# Elemental crystals: minimum direct gap, mean nearest-neighbour distance and density

Listed here are 12 elemental crystals with their minimum direct gap, mean nearest-neighbour distance and density, calculated with HSE06+D3 in VASP 6.6.1.

| crystal | structure | minimum direct gap (eV) | mean nearest-neighbour distance (Å) | density (g/cm³) |
|---|---|---|---|---|
| S | P3_221 | 3.632 | 2.04 | 1.98 |
| N | P6_3/mmc | 9.334 | 1.10 | 1.07 |
| N | P4_2/mnm | 9.374 | 1.10 | 1.11 |
| Kr | hcp | 8.647 | 4.28 | 2.50 |
| N | R-3c | 9.570 | 1.10 | 1.11 |
| N | Immm | 9.719 | 1.10 | 1.09 |
| N | Pa-3 | 9.608 | 1.10 | 1.09 |
| N | P-1 | 9.380 | 1.10 | 1.11 |
| Se | R-3 | 2.638 | 2.34 | 4.42 |
| Kr | fcc | 8.642 | 4.30 | 2.55 |
| Kr | bcc | 8.642 | 4.16 | 2.51 |
| S | R-3 | 3.514 | 2.04 | 2.05 |

Crystals with a larger minimum direct gap mostly have a lower density. Compare N (R-3c) and N (P6_3/mmc). The minimum direct gap is 9.570 eV for N (R-3c) and 9.334 eV for N (P6_3/mmc). The density of N (R-3c), 1.11 g/cm³, is nevertheless higher than that of N (P6_3/mmc), 1.07 g/cm³. The mean minimum direct gap is 9.498 eV over the 6 crystals that contain nitrogen and 5.952 eV over the remaining ones.